Crystals of space group Cmc2_1: band gaps

Calculated with PBEsol in Quantum ESPRESSO, the band gaps of 9 crystals of space group Cmc2_1 are listed here. The mean atomic mass column follows directly from each formula.

| crystal | mean atomic mass (u) | band gap (eV) |
|---|---|---|
| Sc2HfO5 | 43.55 | 4.64 |
| Sc2ZrO5 | 32.64 | 4.40 |
| Sc2TiO5 | 27.22 | 3.29 |
| Cs2S3 | 72.40 | 1.31 |
| RbKS3 | 44.15 | 1.27 |
| Ag5SbS4 | 78.94 | 0.61 |
| Cs2Te3 | 129.72 | 0.48 |
| Ba2PbAs2 | 126.34 | 0.20 |
| BaCuF4 | 46.14 | 0.00 |

Sc2HfO5 has the largest band gap in the table, 4.64 eV. The smallest belongs to BaCuF4, with 0.00 eV. Where the band gap is larger, the mean atomic mass is mostly lower.

An exception is Sc2HfO5. Its band gap, 4.64 eV, is larger than that of Sc2TiO5, 3.29 eV, but its mean atomic mass, 43.55 u, is higher than the 27.22 u of Sc2TiO5. For the 3 crystals that contain oxygen, the band gap averages 4.11 eV. The remaining crystals average 0.65 eV. The band gap rises at every step of Sc2TiO5 3.29 eV, Sc2ZrO5 4.40 eV, Sc2HfO5 4.64 eV, where a single element is replaced by the next one down its group. With PBEsol, calculated band gaps usually come out smaller than measured.